# Crystals of three elements: density and volume per atom

For 8 crystals of three elements, the table gives the density and volume per atom as calculated with EAM using LAMMPS. No calculation is needed for the mean atomic mass, which the formula fixes.

| crystal | structure | density (g/cm³) | volume per atom (Å³) | mean atomic mass (u) |
|---|---|---|---|---|
| Ta2WMo2 | Fmmm | 14.797 | 16.56 | 147.5 |
| Ag3Au2Pd3 | P4mm | 13.417 | 16.04 | 129.6 |
| FeCo6Pt7 | P4/mmm | 16.358 | 12.87 | 126.8 |
| Fe3Co5Pt8 | Amm2 | 16.332 | 12.85 | 126.4 |
| Fe2NiPt | P4/mmm | 12.916 | 11.75 | 91.4 |
| CoNi3Pd2 | C2 | 9.895 | 12.53 | 74.6 |
| FeCo2Pd | P4mm | 9.468 | 12.28 | 70.0 |
| FeCoNi2 | Heusler | 8.534 | 11.29 | 58.0 |

Of the crystals listed, FeCo6Pt7 has the highest density, at 16.358 g/cm³, and FeCoNi2 the lowest, at 8.534 g/cm³. Where the mean atomic mass is higher, the density is usually higher as well. Compared with FeCo6Pt7, Ta2WMo2 has the higher mean atomic mass (147.5 u against 126.8 u) and still the lower density (14.797 g/cm³ against 16.358 g/cm³). Density equals the mean atomic mass divided by the volume per atom. For Ta2WMo2 the volume per atom is 16.56 Å³, against 12.87 Å³ for FeCo6Pt7, which outweighs its heavier atoms and makes Ta2WMo2 the less dense crystal.